### Worked example: band gap on the k-point mesh and net spin moment per atom of crystals that contain strontium

The table holds calculated band gap on the k-point mesh and net spin moment per atom for 9 crystals that contain strontium. The method was PBE+U, and the program was VASP 6.6.1. Zero stands for any gap under 0.1 eV.

```
crystal       structure  gap on the k-point mesh (eV)  net moment per atom (μB)
RbSrMnO3           Cmce                          0.13                      0.67
Sr4Mn2Fe7O17         P1                          0.43                      0.53
SrCoAgF6             Cc                          0.40                      0.44
SrCrAlO4             C2                          0.89                      0.43
Sr6Mn3SnO14        Amm2                          0.00                      0.40
SrNiPO5              C2                          1.25                      0.12
SrV4Ni3O12          P-1                          1.06                      0.10
Sr2VP2O9             Cc                          1.55                      0.07
Sr3CaCo2O6           Cm                          1.89                      0.00
```

There is a trend. A larger net spin moment per atom tends to go with a smaller band gap on the k-point mesh. The trend fails for Sr4Mn2Fe7O17 and Sr6Mn3SnO14. Their net spin moment per atom values are 0.53 μB and 0.40 μB. Their band gap on the k-point mesh values are 0.43 eV and 0.00 eV. The band gap on the k-point mesh of Sr4Mn2Fe7O17 is larger, although its net spin moment per atom is larger.